For 11 tellurium vacancies, defect formation energy and gap between filled and empty levels were calculated with PBE+D3(BJ), using VASP. The table gives the results.

| crystal | crystal structure | defect | defect formation energy (eV) | gap between filled and empty levels (eV) |
|---|---|---|---|---|
| WMoTe2S2 | P-6m2 | Te vacancy, −0.75% biaxial strain in the (0001) plane, cell of 23 atoms | 1.8 | 0.000 |
| Ga8Te3Se3S2 | Pm | Te vacancy (site 2 of 3), cell of 31 atoms | 2.2 | 0.186 |
| BiSb3Te6 | Cm | Te vacancy (site 4 of 6), cell of 29 atoms | 1.3 | 0.193 |
| Bi2Te3 | R-3m | Te vacancy (3-fold site), cell of 34 atoms | 1.7 | 0.415 |
| WMoTeS3 | P3m1 | Te vacancy (site 2 of 2), cell of 35 atoms | 1.6 | 0.000 |
| Sb4Te5Se | C2/m | Te vacancy (site 1 of 3), cell of 29 atoms | 1.5 | 0.166 |
| Sb4Te3Se3 | C2/m | Te vacancy (6-fold site), cell of 29 atoms | 1.6 | 0.000 |
| MoTeS | P-3m1 | Te vacancy (site 1 of 2), cell of 35 atoms | 2.0 | 0.000 |
| PbBi4Te7 | P-3m1 | Te vacancy (site 3 of 4), cell of 35 atoms | 1.9 | 0.383 |
| Bi5SbTe6 | P3m1 | Te vacancy (site 2 of 6), cell of 35 atoms | 1.6 | 0.137 |
| In2TeSe | R3m | Te vacancy, cell of 27 atoms | 1.5 | 0.463 |

No clear link between defect formation energy and gap between filled and empty levels appears here. Split the table into the 3 crystals that contain molybdenum and the rest. The mean gap between filled and empty levels is 0.000 eV in the first group and 0.243 eV in the second.

Energies are for neutral defects, with atoms taken from or given to the pure elements.